For 10 crystals that contain indium, the density and volume per atom were calculated with SevenNet-0+D3(BJ) in SevenNet 0.13.0. The values are given below. The mean atomic mass is not a calculated result. It follows from the formula.

```
crystal	structure	mean atomic mass (u)	density (g/cm³)	volume per atom (Å³)
Ba2InSbSe5	Cmc2_1	101	5.60	29.8
In6Se5S	Cm	93	5.29	29.2
AlIn2SbAs2	Imm2	88	5.13	28.5
LiInBr4	Cmmm	74	4.35	28.1
AlInP2	P-4m2	51	3.72	22.7
In5BP2N4	P3m1	59	5.87	16.6
LaInO3	Pnma	60	7.06	14.2
Y2GaIn2N5	R-3m	55	7.13	12.7
ScGaIn2O6	R3	44	6.14	11.9
AlInO3	R3c	38	6.10	10.3
```

Where the mean atomic mass is higher, the volume per atom is mostly larger too. An exception is LaInO3: its mean atomic mass is higher than that of AlInP2 (60 u against 51 u), yet its volume per atom is smaller (14.2 Å³ against 22.7 Å³). Calculations like these leave open whether all of the crystals can be made, and some of them exist only on paper.